## Mean nearest-neighbour distance and density for a set of crystals of four elements

For 7 crystals of four elements, mean nearest-neighbour distance and density were computed at the PET-OMAD-S level using UPET 0.3.1 and are summarized in the table.

\begin{tabular}{lrr}
\hline
crystal & mean nearest-neighbour distance (Å) & density (g/cm³) \\
\hline
NaAgBrCl (R3m) & 2.791 & 4.50 \\
AlGa2PN2 (I-4m2) & 2.016 & 4.62 \\
Nb2VSbO10 (Pm) & 1.861 & 4.68 \\
Y6ScInN8 (R-3m) & 2.380 & 6.12 \\
YAlInN3 (I4mm) & 2.087 & 6.29 \\
Sr2LiReO6 (Fm-3m) & 2.066 & 6.48 \\
TaMo2SbN2 (P4mm) & 2.227 & 11.04 \\
\hline
\end{tabular}

The highest density is found for TaMo2SbN2, the lowest density for NaAgBrCl. No correlation between mean nearest-neighbour distance and density can be identified from these values.